## Formation energy and density of states near the Fermi level across a set of crystals of space group R3

Quantum ESPRESSO 7.5 was used with PBE to calculate formation energy and density of states near the Fermi level. The calculations cover 6 crystals of space group R3. The table below gives the results. The chemical formula alone gives the mean atomic mass. It is listed for reference, not as a calculated result. The results say nothing about whether every crystal can be made. Some of these crystals exist only on paper.

```
crystal    formation energy (eV/atom)  mean atomic mass (u)  DOS within 0.2 eV of the Fermi level (states/eV per atom)
Cu2MoSnS6                       -0.29                 53.41                                                       0.34
Ni3PtSi4                        -0.35                 60.44                                                       0.41
Mn2CoSnO6                       -1.37                 38.35                                                       0.43
ScRuBi2O6                       -1.60                 66.00                                                       0.47
Zn4Ni3Pt                        -0.21                 79.08                                                       0.49
LaRuBi2O6                       -1.50                 75.39                                                       0.51
```

Crystals with a higher mean atomic mass mostly have a higher density of states near the Fermi level as well. The tendency does not hold for every pair. For Cu2MoSnS6, the mean atomic mass is higher than for Mn2CoSnO6 (53.41 u and 38.35 u), but the density of states near the Fermi level is lower (0.34 states/eV per atom and 0.43 states/eV per atom). The highest density of states near the Fermi level in the table is that of LaRuBi2O6, 0.51 states/eV per atom. The lowest is that of Cu2MoSnS6, 0.34 states/eV per atom. Averaged over the 3 crystals that contain oxygen, the density of states near the Fermi level is 0.47 states/eV per atom. Averaged over the others, it is 0.41 states/eV per atom.